# Table of films with (110) faces with mean nearest-neighbour distance and surface energy

The numbers below are calculated, not measured: mean nearest-neighbour distance and surface energy for 13 films with (110) faces, obtained with MACE-MPA-0 in MACE 0.3.16.

```
crystal        crystal structure    film  mean nearest-neighbour distance (Å)  surface energy (J/m²)
AgPS3(110)                  C2/m   5.7 Å                                2.121                   0.03
AlAs(110)            zinc blende   6.1 Å                                2.443                   0.65
ScAsO4(110)             I4_1/amd   4.8 Å                                1.789                   0.70
MgNi2Sn(110)             Heusler   4.4 Å                                2.600                   0.93
VCo2Sn(110)              Heusler   4.2 Å                                2.389                   1.29
Fe3Sn(110)                 Fm-3m   6.3 Å                                2.574                   1.43
Ti2Al3Co(110)               P4mm   6.1 Å                                2.575                   1.53
AlPd(110)                  P2_13  10.3 Å                                2.550                   1.58
Nb2GaRh(110)                Pmmm   6.9 Å                                2.756                   1.76
NiPd(110)                 P4/mmm   7.5 Å                                2.563                   1.79
PdIr(110)                 P4/mmm   5.8 Å                                2.677                   2.09
Ti2C(110)                  Fd-3m   6.4 Å                                2.077                   2.15
BeCo(110)              CsCl type   9.2 Å                                2.218                   2.76
```

Of all the entries, ScAsO4(110) has the smallest mean nearest-neighbour distance (1.789 Å), while Nb2GaRh(110) has the largest (2.756 Å). Surface energy and mean nearest-neighbour distance don't seem to be connected in any obvious way here.